Table of minimum direct gaps for crystals that contain silicon

We computed the minimum direct gaps of 7 crystals that contain silicon with HSE06@PBE in GPAW. The values are listed below. All structures were taken from an earlier relaxation with LDA. The column with the mean atomic mass contains no calculated values. These follow from the formula of each crystal.

<table>
<tr><th>crystal</th><th>mean atomic mass (u)</th><th>minimum direct gap (eV)</th></tr>
<tr><td>SnSiO4 (I4_1md)</td><td>35.13</td><td>4.6</td></tr>
<tr><td>Si4GeSn5 (Imm2)</td><td>77.85</td><td>1.3</td></tr>
<tr><td>Mg2SiGeN4 (P2_1)</td><td>25.67</td><td>5.2</td></tr>
<tr><td>SiPbF6 (R-3)</td><td>43.66</td><td>7.4</td></tr>
<tr><td>SiSn (R-3m)</td><td>73.40</td><td>1.0</td></tr>
<tr><td>Si3GeO8 (C2)</td><td>23.74</td><td>6.9</td></tr>
<tr><td>Si2Ge3Sn (Imm2)</td><td>65.46</td><td>1.2</td></tr>
</table>

In most cases, a larger minimum direct gap goes together with a lower mean atomic mass. The trend does not hold for SiPbF6 and Mg2SiGeN4. Although SiPbF6 has the larger minimum direct gap of the two (7.4 eV against 5.2 eV), its mean atomic mass is higher than that of Mg2SiGeN4 (43.66 u against 25.67 u). The mean minimum direct gap is 2.0 eV for the 4 crystals that contain tin and 6.5 eV for all other entries. Of all entries, SiPbF6 shows the largest minimum direct gap, at 7.4 eV, while SiSn shows the smallest minimum direct gap, at 1.0 eV.